For 14 carbon-doped crystals we ran PBEsol calculations in VASP 6.6.1. The table shows the resulting maximum gap near the Fermi level and distance to the site's neighbours.

```
crystal     crystal structure                                                                defect  max. gap near the Fermi level (eV)  mean distance to neighbours (Å)
MgSiN2                 Pna2_1                                             C-doped, cell of 32 atoms                                3.05                           1.8302
LiH2N                     I-4                                             C-doped, cell of 32 atoms                                1.45                           1.1189
Sc3In2N5                 C2/m                                             C-doped, cell of 30 atoms                                1.20                           2.2747
Ga4As2PN                  I-4                                             C-doped, cell of 32 atoms                                0.45                           1.9864
Al2Ga3InN6               P3m1                                             C-doped, cell of 36 atoms                                1.24                           2.0052
InAlN2                     Cm    C-doped, +1% biaxial strain in the (10-10) plane, cell of 32 atoms                                1.01                           2.0514
Si                       R-3m      C-doped, +1% biaxial strain in the (111) plane, cell of 32 atoms                                0.24                           2.0086
AlInP2                   P3m1                                             C-doped, cell of 36 atoms                                1.33                           2.1346
YScInN3                 P-3m1                                             C-doped, cell of 36 atoms                                0.88                           2.3054
GeN2                     Pa-3                                             C-doped, cell of 24 atoms                                1.97                           1.4177
Hf3N4                   I-43d                                             C-doped, cell of 28 atoms                                0.80                           2.3853
Sc2GaN3                  Immm                                             C-doped, cell of 30 atoms                                0.55                           2.2190
BN                   wurtzite  C-doped, −0.75% biaxial strain in the (0001) plane, cell of 36 atoms                                4.30                           1.5733
Al6P5N                   P31m                                             C-doped, cell of 36 atoms                                1.43                           1.9824
```

The distance to the site's neighbours ranges from 1.1189 Å for C-doped LiH2N up to 2.3853 Å for C-doped Hf3N4. If you compare pairs of crystals, the one with the larger maximum gap near the Fermi level mostly has the smaller distance to the site's neighbours.

The tendency does not hold for C-doped Sc3In2N5 and C-doped Ga4As2PN. The maximum gap near the Fermi level of C-doped Sc3In2N5 is 1.20 eV and that of C-doped Ga4As2PN is 0.45 eV, but the distance to the site's neighbours of C-doped Sc3In2N5 (2.2747 Å) is larger than that of C-doped Ga4As2PN (1.9864 Å). The maximum gap near the Fermi level of C-doped LiH2N (1.45 eV) is very close to that of C-doped Al6P5N (1.43 eV). Their distance to the site's neighbours, 1.1189 Å and 1.9824 Å, is clearly different. Averaged over the 3 crystals that contain scandium, the distance to the site's neighbours is 2.2664 Å, compared with 1.8631 Å for the rest.